**Lattice parameter a, minimum direct gap and lattice parameter b of crystals of space group C2/m that contain oxygen**

This memo covers 7 crystals of space group C2/m that contain oxygen. Their lattice parameter a, minimum direct gap and lattice parameter b come from HSE06 calculations run in the unnamed code and are given in the table that follows.

| crystal | a (Å) | minimum direct gap (eV) | b (Å) |
|---|---|---|---|
| ScAlGa2O6 | 9.057 | 3.6 | 5.34 |
| Y2ScAlO6 | 9.324 | 5.9 | 5.38 |
| La2ScGaO6 | 9.689 | 5.8 | 5.58 |
| La2ScAlO6 | 9.558 | 5.6 | 5.51 |
| Lu2ScAlO6 | 9.278 | 5.6 | 5.37 |
| La2ScInO6 | 10.032 | 5.9 | 5.76 |
| ScAlIn2O6 | 9.264 | 3.2 | 5.45 |

The table shows a positive tendency between lattice parameter b and lattice parameter a. A larger lattice parameter b mostly comes with a larger lattice parameter a. When ScAlIn2O6 and Y2ScAlO6 are compared, the tendency is reversed: ScAlIn2O6 has the larger lattice parameter b, 5.45 Å against 5.38 Å, yet its lattice parameter a is smaller, 9.264 Å against 9.324 Å. A clean group trend appears in La2ScAlO6 5.51 Å, La2ScGaO6 5.58 Å, La2ScInO6 5.76 Å: as one element moves down its group, the lattice parameter b rises step by step. The lattice parameter b spans a range from 5.34 Å for ScAlGa2O6 up to 5.76 Å for La2ScInO6. The 3 crystals that contain lanthanum have a mean lattice parameter b of 5.62 Å. The others average 5.38 Å.